Using UPET with PET-OMat-S, we calculated the mean nearest-neighbour distance and formation energy of 10 crystals that contain mercury. Here are the numbers.

```
crystal	structure	mean nearest-neighbour distance (Å)	formation energy (eV/atom)
Hg3Sb2	Pn-3m	2.98	0.198
Hg5TeSe4	I-4m2	2.74	-0.183
Zn2HgTe3	P3m1	2.71	-0.351
Hg7SeS6	Imm2	2.60	-0.132
Zn2Hg2TeSe3	Fmm2	2.58	-0.396
ZnCd2HgSe2S2	Pm	2.53	-0.508
Co3NiCu3Hg	P-6m2	2.51	0.258
Cu2HgSnSe4	I-42m	2.50	-0.272
CuAgHgGeSe4	Aem2	2.47	-0.193
CuHgSeS	P3m1	2.42	-0.100
```

Comparing the formation energy with the mean nearest-neighbour distance across the table shows no clear pattern. The largest mean nearest-neighbour distance in the table belongs to Hg3Sb2 (2.98 Å), and the smallest to CuHgSeS (2.42 Å).